Comparing maximum zone-centre phonon frequency without LO shift, minimum optical phonon frequency and density across crystals of space group Pm that contain oxygen

For 9 crystals of space group Pm that contain oxygen, the maximum zone-centre phonon frequency without LO shift, minimum optical phonon frequency and density were calculated with PET-OMat-S. The calculations were done in UPET. The table shows the results. The mean atomic mass follows from the formula alone. No calculation was needed for it.

| crystal | max. phonon at Γ, no LO shift (cm⁻¹) | mean atomic mass (u) | min. optical phonon at Γ (cm⁻¹) | density (g/cm³) |
|---|---|---|---|---|
| Hf2TiWO8 | 775.91 | 59.72 | -285.51 | 8.2 |
| Hf2SiPbO8 | 831.04 | 60.02 | -189.84 | 8.3 |
| Hf2SiSnO8 | 839.70 | 52.65 | -138.80 | 7.6 |
| Ti2NbMoO8 | 766.53 | 34.38 | -106.35 | 4.9 |
| NbIr2MoO8 | 736.06 | 58.44 | -79.66 | 8.4 |
| WSnO5 | 841.94 | 54.65 | 51.43 | 6.4 |
| Ti2WSiO8 | 823.01 | 36.30 | 82.85 | 5.8 |
| La2ScFeO6 | 592.52 | 47.46 | 88.76 | 5.0 |
| Hf2SiGeO8 | 840.49 | 48.81 | 89.88 | 7.5 |

The maximum zone-centre phonon frequency without LO shift ranges from 592.52 cm⁻¹ for La2ScFeO6 to 841.94 cm⁻¹ for WSnO5. I could not find a clear trend between the maximum zone-centre phonon frequency without LO shift and the mean atomic mass in this table. In the series Hf2SiGeO8 840.49 cm⁻¹, Hf2SiSnO8 839.70 cm⁻¹, Hf2SiPbO8 831.04 cm⁻¹, one element is replaced by the next one down its group. Each step decreases the maximum zone-centre phonon frequency without LO shift. The table lists the phonon frequencies. Imaginary frequencies are written in it as negative values. Such a frequency shows that the structure is not stable in this form.